We consider 9 crystals of space group P6_3/mmc. Their birefringence and minimum optical phonon frequency, given in the table, are results of PBE calculations carried out in the unnamed plane-wave code.

| crystal | birefringence, extraordinary less ordinary index | min. optical phonon at Γ (cm⁻¹) |
|---|---|---|
| AlCuO2 | -0.321 | 75.66 |
| CuScO2 | -0.156 | 52.63 |
| LaAgO2 | -0.039 | 27.47 |
| ScAgO2 | -0.083 | 40.77 |
| AlN | 0.112 | 204.01 |
| YAlO3 | -0.042 | 110.16 |
| YCuO2 | -0.123 | 39.59 |
| LiGaO2 | -0.249 | -191.74 |
| YAgO2 | -0.045 | 32.43 |

For these crystals, knowing the minimum optical phonon frequency tells us little about the birefringence. Of the crystals in the table, AlN has the highest minimum optical phonon frequency, at 204.01 cm⁻¹, and LiGaO2 the lowest, at -191.74 cm⁻¹. The negative entries in the table are to be read as imaginary frequencies. A structure that shows such a frequency is not stable in the form considered.